For 12 crystals that contain gallium, the elastic constant C13 and Debye temperature below were calculated with PET-OMAD-S in UPET.

| crystal | structure | C13 (GPa) | elastic Debye temperature (K) |
|---|---|---|---|
| Al2Ga3InN6 | P-4m2 | 141.34 | 588.1 |
| Sc2Al2GaN5 | R3m | 94.19 | 602.8 |
| YGa5N6 | P-3m1 | 75.09 | 603.8 |
| Al3GaP2N2 | P3m1 | 72.86 | 521.5 |
| GaAg2BS4 | I-4 | 69.75 | 273.0 |
| GaCd2AgSe4 | I-42m | 46.18 | 196.3 |
| Ga2TeS | P4/mmm | 40.07 | 256.1 |
| GaInSe3 | P6_3/mmc | 38.51 | 194.5 |
| ZnAlGaSe4 | I-4 | 31.67 | 267.5 |
| Al2Ga5Sb3As4 | R3m | 29.83 | 285.1 |
| AlGa3Sb4 | R3m | 24.63 | 245.7 |
| Ga2SbAs | P3m1 | 24.43 | 261.6 |

Crystals with a higher elastic constant C13 mostly have a higher Debye temperature. The tendency does not hold for GaCd2AgSe4 against Al2Ga5Sb3As4. With an elastic constant C13 of 46.18 GPa against 29.83 GPa, GaCd2AgSe4 still has a Debye temperature of 196.3 K, which is lower than the 285.1 K of Al2Ga5Sb3As4.